This table gives calculated values of distance to the site's neighbours, maximum gap near the Fermi level, substitution energy and change in volume per atom for 13 point defects in crystals that contain zinc. The calculations were done with r2SCAN+D4 in the unnamed plane-wave code.

| crystal | crystal structure | defect | mean distance to neighbours (Å) | max. gap near the Fermi level (eV) | substitution energy (eV) | change in volume (%) |
|---|---|---|---|---|---|---|
| Zn2In2S5 | R3m | Br-doped, cell of 36 atoms | 2.42 | 0.4 | 0.75 | 2.48 |
| ZnCN2 | I-42d | Cd-doped, cell of 48 atoms | 2.20 | 3.7 | 0.81 | 1.98 |
| HgZnTe2 | R3m | Au-doped, cell of 28 atoms | 2.73 | 0.3 | 1.43 | -0.05 |
| ZnAl2O4 | spinel | P-doped, cell of 28 atoms | 2.26 | 2.3 | 9.02 | 5.60 |
| ZnSiN2 | Pna2_1 | Ag-doped, cell of 32 atoms | 2.21 | 2.7 | 3.81 | 1.78 |
| Zn2AsHO5 | P-1 | Si-doped, cell of 36 atoms | 1.63 | 3.1 | -2.45 | -1.72 |
| ZnBeTe2 | I-42d | B-doped, cell of 32 atoms | 2.43 | 1.3 | 3.72 | -1.95 |
| MgZn3O4 | P3m1 | N-doped, cell of 32 atoms | 1.97 | 1.1 | 5.03 | 0.20 |
| Zn7TeSe2S4 | R3m | Ga-doped, cell of 42 atoms | 2.55 | 0.5 | 1.80 | 1.03 |
| ZnInAsSe | R3m | Ga-doped, cell of 28 atoms | 2.61 | 0.4 | 1.26 | 1.29 |
| Zn3Cd2Se4S | R3m | In-doped, cell of 40 atoms | 2.60 | 1.1 | 1.24 | 0.96 |
| ZnSe2O5 | Pbcn | N-doped, cell of 32 atoms | 1.83 | 2.7 | 4.04 | 0.20 |
| ZnO | rock salt | Se-doped, cell of 54 atoms | 2.36 | 1.2 | 4.51 | 3.35 |

The largest change in volume per atom in this table is that of P-doped ZnAl2O4, 5.60 %, while the smallest is that of B-doped ZnBeTe2, -1.95 %. There is no clear link between the substitution energy and the change in volume per atom among these crystals. Averaged over the 3 crystals that contain tellurium, the change in volume per atom is -0.32 %, compared with 1.61 % for the remaining crystals.